### Calculated mean nearest-neighbour distance, density and formation energy for crystals that contain molybdenum

Here we turn to 14 crystals that contain molybdenum. Their mean nearest-neighbour distance, density and formation energy, as calculated with r2SCAN+rVV10 in the unnamed plane-wave code, are listed in the table that follows. Unlike the other columns, the mean atomic mass is not calculated but simply read off from the formula.

| crystal | structure | mean atomic mass (u) | mean nearest-neighbour distance (Å) | density (g/cm³) | formation energy (eV/atom) |
|---|---|---|---|---|---|
| MoO3 | P4/ncc | 35.99 | 1.796 | 4.481 | -2.07 |
| WMoO6 | P4/n | 46.97 | 1.805 | 5.870 | -2.19 |
| ReMoO6 | P42_12 | 47.27 | 1.828 | 6.012 | -1.90 |
| TiTaMo2O8 | Pmm2 | 45.73 | 2.017 | 6.613 | -2.30 |
| W3MoO8 | P-6m2 | 64.62 | 2.031 | 9.496 | -2.09 |
| Ti2MoSe6 | C2/m | 73.95 | 2.530 | 5.790 | -1.01 |
| WMoSe4 | P3m1 | 99.28 | 2.545 | 8.102 | -0.42 |
| NiMo | R-3m | 77.32 | 2.644 | 9.791 | 0.27 |
| Ti3Al2Mo | P-3m1 | 48.92 | 2.686 | 5.129 | -0.42 |
| Ta2Mo2Te7Se | Pm | 127.16 | 2.720 | 8.225 | -0.40 |
| W2MoTe6 | P3m1 | 136.58 | 2.722 | 8.759 | -0.15 |
| TiMo3Te8 | P-6m2 | 113.04 | 2.735 | 7.164 | -0.40 |
| NbMoTe4 | P-6m2 | 116.54 | 2.761 | 7.321 | -0.41 |
| AlMo | R-3m | 61.47 | 2.769 | 6.643 | 0.00 |

In the table, NiMo has the highest formation energy and TiTaMo2O8 the lowest, with values of 0.27 eV/atom and -2.30 eV/atom respectively. In most cases, a crystal with a higher formation energy also has a larger mean nearest-neighbour distance, though this should be read as a tendency rather than a strict rule. NiMo is one case that doesn't fit. Its formation energy of 0.27 eV/atom is higher than the -0.41 eV/atom of NbMoTe4. Its mean nearest-neighbour distance of 2.644 Å is smaller than the 2.761 Å of NbMoTe4. Among the crystals, 5 contain oxygen. Their formation energy averages -2.11 eV/atom, and that of the others averages -0.33 eV/atom.